**Comparison of crystals that contain zinc by effective electron mass, mean nearest-neighbour distance and density**

The 12 crystals that contain zinc in the table were treated with LDA in CP2K 2026.2, and their effective electron mass, mean nearest-neighbour distance and density are given as calculated.

```
crystal                   electron mass (mₑ)  mean nearest-neighbour distance (Å)  density (g/cm³)
ZnCdHgTe3 (Imm2)                        0.03                               2.7100             6.69
Zn3HgTe4 (Amm2)                         0.06                               2.6333             6.51
ZnHgS2 (P3m1)                           0.06                               2.3545             6.36
Zn2AlAgSO3 (Cm)                         0.20                               1.9344             5.39
Zn3CdSe3S (R3m)                         0.09                               2.3883             5.36
Zn2GePbP4 (I-4)                         0.33                               2.3546             5.33
MgZn2CdO4 (P1)                          0.17                               1.9606             5.25
Mg3Zn2O5 (R-3m)                         0.31                               2.0995             5.04
ZnCO3 (R-3c)                            0.70                               1.4441             4.61
ZnS (wurtzite)                          0.17                               2.2986             4.32
Mg2ZnCd3Se2S4 (P3m1)                    0.13                               2.4589             4.27
KZnF3 (cubic perovskite)                0.50                               2.1599             4.22
```

The density broadly decreases as the effective electron mass increases across the table. Compared with Mg2ZnCd3Se2S4, Zn2GePbP4 has a larger effective electron mass (0.33 mₑ against 0.13 mₑ) but a higher density (5.33 g/cm³ against 4.27 g/cm³), contrary to the trend.